**Ionisation energy, electron affinity and minimum direct gap results for films with (0001) faces**

Calculations with HSE06 in VASP were carried out for 9 films with (0001) faces. The table lists the resulting ionisation energy, electron affinity and minimum direct gap. The structures were not relaxed in these runs. They had been relaxed earlier with PBE.

```
crystal        crystal structure              film  ionisation energy (eV)  electron affinity (eV)  minimum direct gap (eV)
Li3Bi(0001)             P6_3/mmc             8.5 Å                     3.4                    1.95                      1.4
ScAl2N3(0001)              P-3m1            12.7 Å                     4.8                    1.29                      3.7
Te(0001)                  P3_121             6.0 Å                     5.9                    5.22                      1.2
AlP(0001)                   R-3m             6.6 Å                     6.1                    3.10                      3.2
Y2O3(0001)                  R-3c            10.1 Å                     4.5                    1.13                      3.5
Ge(0001)                P6_3/mmc  20.0 Å, H-capped                     4.6                    3.96                      0.6
MgO(0001)               P6_3/mmc            10.6 Å                     6.7                    1.88                      4.9
Sn3N4(0001)               P6_3/m             3.5 Å                     6.8                    4.65                      2.3
Al2O3(0001)                 R-3c             6.6 Å                     8.2                    1.66                      6.5
```

The upper end of the electron affinity range was 5.22 eV, for Te(0001). The lower end was 1.13 eV, for Y2O3(0001). In most cases, the crystals with the larger electron affinity showed the smaller minimum direct gap. MgO(0001) and Y2O3(0001) went against this trend. MgO(0001) had the larger electron affinity of the two (1.88 eV against 1.13 eV), yet its minimum direct gap was larger: 4.9 eV against 3.5 eV.